Crystals of space group C2/c: volume per atom and band gap

For 9 crystals of space group C2/c, the table gives the volume per atom and band gap that the unnamed code yields at the r2SCAN level.

| crystal | volume per atom (Å³) | band gap (eV) |
|---|---|---|
| BaN2 | 18.472 | 0.000 |
| AuSbS3 | 23.032 | 0.000 |
| Sr2InPd2 | 25.690 | 0.000 |
| Sc2GaN3 | 10.786 | 1.349 |
| SbO2 | 12.878 | 2.819 |
| CaO2 | 12.306 | 3.707 |
| TiO2 | 16.125 | 4.042 |
| YScSi2O7 | 12.292 | 5.015 |
| Al2SiO5 | 8.425 | 6.892 |

The volume per atom reaches its maximum for Sr2InPd2 (25.690 Å³) and its minimum for Al2SiO5 (8.425 Å³). A larger band gap tends to go with a smaller volume per atom in this set.

TiO2 and Sc2GaN3 run against this tendency: TiO2 has the larger band gap of the two (4.042 eV against 1.349 eV), yet its volume per atom, 16.125 Å³, is larger than that of Sc2GaN3, 10.786 Å³. For the 5 crystals that contain oxygen, the mean volume per atom is 12.405 Å³, while the remaining crystals average 19.495 Å³.